# Worked example: change in volume per atom and distance to the site's neighbours of point defects in crystals that contain zinc

The table below lists the change in volume per atom and distance to the site's neighbours of 10 point defects in crystals that contain zinc, all calculated with PET-OMat-S in UPET.

| crystal | crystal structure | defect | change in volume (%) | mean distance to neighbours (Å) |
|---|---|---|---|---|
| MgZnTe2 | P3m1 | N-doped, cell of 36 atoms | −4.9 | 2.024 |
| ZnSnO3 | R3c | Bi-doped, cell of 40 atoms | 2.1 | 2.251 |
| Cu2ZnSnSe4 | I-4 | W-doped, cell of 40 atoms | −0.8 | 2.425 |
| Zn3CdTe2S2 | Cmm2 | 12.5% As | −1.3 | 2.453 |
| ZnBe6Ni | R-3m | Al-doped, cell of 32 atoms | 3.7 | 2.546 |
| ZnSe | I-4m2 | 6.25% In, −1% biaxial strain in the (001) plane | 1.5 | 2.635 |
| Zn11Ir2 | I-43m | Ru-doped, cell of 26 atoms | 0.2 | 2.668 |
| ZnS | zinc blende | 12.5% Br | 5.6 | 2.674 |
| ZrZn2 | cubic Laves | Mo-doped, cell of 24 atoms | −2.4 | 3.036 |
| Y2ZnPt | P4/mmm | In-doped, cell of 32 atoms | 1.1 | 3.334 |

Sorting the table by change in volume per atom does not put the distance to the site's neighbours into any recognisable order.